The following table gives the calculated distance to the site's neighbours and change in volume per atom of 8 arsenic-doped crystals. The calculations were carried out with PBE+D3 in CP2K 2026.2.

```
crystal	crystal structure	defect	mean distance to neighbours (Å)	change in volume (%)
AlInSbP	R3m	As-doped, cell of 28 atoms	2.6241	0.80
Cd2SeS	R-3m	As-doped, cell of 28 atoms	2.7822	0.65
Sn2TeSe2S	P3m1	As-doped, −1% biaxial strain in the (0001) plane, cell of 24 atoms	2.7138	-0.49
Sb2S3	R-3m	As-doped, −0.5% biaxial strain in the (0001) plane, cell of 35 atoms	2.8590	-0.50
BiSbTe2	P3m1	As-doped, cell of 36 atoms	2.8391	-0.78
BiSbTe2Se	R3m	As-doped, cell of 35 atoms	3.0045	-1.19
CdTe	zinc blende	As-doped, cell of 32 atoms	2.5969	-1.53
InTe	R3m	As-doped, cell of 28 atoms	2.6503	-2.22
```

No clear relation between the change in volume per atom and the distance to the site's neighbours can be discerned in this table.